The table below lists the densities of states near the Fermi level of 6 crystals of space group P3m1 that contain ruthenium, which we calculate with r2SCAN in GPAW. For the structures, we rely on a prior relaxation with PBEsol. The mean atomic mass in the table is not a result of the calculations but follows from the formula.

```json
[
  {"crystal": "Co2NiRu", "DOS within 0.2 eV of the Fermi level (states/eV per atom)": 1.03, "mean atomic mass (u)": 69},
  {"crystal": "CoNiRuSi6", "DOS within 0.2 eV of the Fermi level (states/eV per atom)": 0.31, "mean atomic mass (u)": 43},
  {"crystal": "CoNiRuGe6", "DOS within 0.2 eV of the Fermi level (states/eV per atom)": 0.40, "mean atomic mass (u)": 73},
  {"crystal": "NiIr2Ru", "DOS within 0.2 eV of the Fermi level (states/eV per atom)": 1.12, "mean atomic mass (u)": 136},
  {"crystal": "NiRh2Ru", "DOS within 0.2 eV of the Fermi level (states/eV per atom)": 1.36, "mean atomic mass (u)": 91},
  {"crystal": "MnCoRu2", "DOS within 0.2 eV of the Fermi level (states/eV per atom)": 0.92, "mean atomic mass (u)": 79}
]
```

NiRh2Ru has the highest density of states near the Fermi level in the table, 1.36 states/eV per atom, and CoNiRuSi6 has the lowest, 0.31 states/eV per atom. Crystals with a higher mean atomic mass tend to have a higher density of states near the Fermi level as well, though the relation is not strict. Compared with Co2NiRu, CoNiRuGe6 has a higher mean atomic mass, 73 u against 69 u, but a density of states near the Fermi level that is lower, 0.40 states/eV per atom against 1.03 states/eV per atom.